For 12 carbon-doped crystals, the maximum atomic spin moment and substitution energy were calculated at the PBEsol level in Quantum ESPRESSO. The results are tabulated below.

```
crystal    crystal structure                            defect  max. spin moment of an atom (μB)  substitution energy (eV)
Hf4CrN5                 I4/m         C-doped, cell of 30 atoms                             2.022                       1.7
SrTiO3                I4/mcm         C-doped, cell of 40 atoms                             0.870                       8.7
Ge3N4                 P6_3/m         C-doped, cell of 28 atoms                             0.422                       2.9
Mg2SiGeN4               P2_1         C-doped, cell of 32 atoms                             0.387                       4.0
Si2GeN4               P2_1/m         C-doped, cell of 28 atoms                             0.385                       3.4
TiSi5N8                   Pm         C-doped, cell of 28 atoms                             0.334                       4.1
AlN              zinc blende         C-doped, cell of 54 atoms                             0.329                       5.2
V3Ga3N8                   Pm         C-doped, cell of 28 atoms                             0.328                       3.4
GaAlN2                  P3m1         C-doped, cell of 36 atoms                             0.271                       4.2
BN                         –  C-doped, sheet, cell of 32 atoms                             0.213                       4.6
Li3BN2              I4_1/amd         C-doped, cell of 24 atoms                             0.202                       4.2
NaNO2                   Imm2         C-doped, cell of 32 atoms                             0.142                      −0.8
```

Of all entries, C-doped SrTiO3 had the highest substitution energy (8.7 eV) and C-doped NaNO2 the lowest (−0.8 eV). No clear relation between the maximum atomic spin moment and the substitution energy was found in this table.

All defects were neutral, and their energies referred to atoms exchanged with the pure elements.